**The bulk modulus, maximum zone-centre phonon frequency without LO shift, shear modulus and minimum optical phonon frequency of crystals of space group Pm that contain silver**

This table gathers bulk modulus, maximum zone-centre phonon frequency without LO shift, shear modulus and minimum optical phonon frequency for 12 crystals of space group Pm that contain silver. All of them came from PET-OMat-S calculations run in UPET.

```
crystal       bulk modulus (GPa)  max. phonon at Γ, no LO shift (cm⁻¹)  shear modulus (GPa)  min. optical phonon at Γ (cm⁻¹)
Ni4CuAgSb2                120.80                                230.88                   31                               58
Co9CuAg2                  158.52                                279.71                   54                               65
Al3In3Co2Ag2               84.64                                334.49                   38                               51
Ag3Au2PdSn2                88.82                                148.45                   19                               37
In2Ni3Ag3                 109.28                                199.97                   28                               63
Ca2Ga3Ag3                  50.36                                189.91                   21                               43
AlCoAgAs                   99.19                                323.29                   31                               50
CuAg4PdSn2                 87.38                                160.24                   20                               56
Cu3AgAs4S4                 61.47                                359.40                   23                               32
Co2Ag3PdSn2                99.09                                190.89                   25                               61
Cu3Ag7Pd2Sn4               85.29                                170.22                   21                               31
NiAg2Sn                    82.90                                190.62                   20                               43
```

The bulk modulus and the minimum optical phonon frequency tended to go up together in this table. One exception was Cu3Ag7Pd2Sn4 compared with Ca2Ga3Ag3. Its bulk modulus was higher, at 85.29 GPa versus 50.36 GPa, but its minimum optical phonon frequency, at 31 cm⁻¹, was lower than the 43 cm⁻¹ of Ca2Ga3Ag3. Averaged over the 4 crystals that contain cobalt, the minimum optical phonon frequency came to 57 cm⁻¹. For the others it was 45 cm⁻¹.

Calculations of this kind did not show whether all of these crystals could actually be made, and some of them existed only on paper.